## Table of crystals of three elements with their density and volume per atom

Below you'll find density and volume per atom for 7 crystals of three elements. These are calculated values (PBE, run in VASP 6.6.1). The mean atomic mass isn't a calculated result. It follows directly from the formula.

```
crystal	structure	density (g/cm³)	volume per atom (Å³)	mean atomic mass (u)
Tb3YPb	P-6m2	7.23	35.5	154.6
Be2SeO4	I-4	3.69	10.3	23.0
CsAg3O2	P6/mmm	7.34	18.4	81.4
CaAlO4	P-43m	2.20	16.5	21.8
Zr3MoC	Pm-3m	5.24	24.2	76.3
Zr2TaGe2	P4/mmm	6.22	27.2	101.7
NbPO4	F-43m	5.27	9.9	31.3
```

At the top end for volume per atom is Tb3YPb with 35.5 Å³. At the bottom is NbPO4 with 9.9 Å³. There is a general tendency for the mean atomic mass to be higher where the volume per atom is larger, with some exceptions. One exception is CaAlO4 compared with NbPO4: the volume per atom of CaAlO4 is larger (16.5 Å³ against 9.9 Å³), but its mean atomic mass is lower, at 21.8 u against 31.3 u.